## Shear modulus and volume per atom for a set of crystals of space group Imm2

For 12 crystals of space group Imm2, shear modulus and volume per atom were computed at the PET-OMAD-S level using UPET and are summarized in the table.

| crystal | shear modulus (GPa) | volume per atom (Å³) |
|---|---|---|
| Hf4NbC3N2 | 168 | 11.67 |
| Ti3MoN2 | 97 | 12.07 |
| GaIn4N5 | 57 | 14.63 |
| Ti3Al6CuPt2 | 61 | 14.82 |
| ZrHfV2Re2 | 45 | 16.43 |
| Al5P4N | 49 | 17.97 |
| Zn7Se6S | 29 | 21.89 |
| Mg3SeS2 | 15 | 23.68 |
| GaIn4P5 | 32 | 24.27 |
| Ga3SbAs2 | 36 | 24.50 |
| Si3Ge3Sn4 | 28 | 26.30 |
| LiIn2BiSeS | 11 | 28.13 |

LiIn2BiSeS has the largest volume per atom in the table (28.13 Å³), and Hf4NbC3N2 has the smallest volume per atom (11.67 Å³). A higher shear modulus is mostly accompanied by a smaller volume per atom. Compared with Zn7Se6S, Ga3SbAs2 has a higher shear modulus (36 GPa against 29 GPa), while its volume per atom is larger (24.50 Å³ against 21.89 Å³).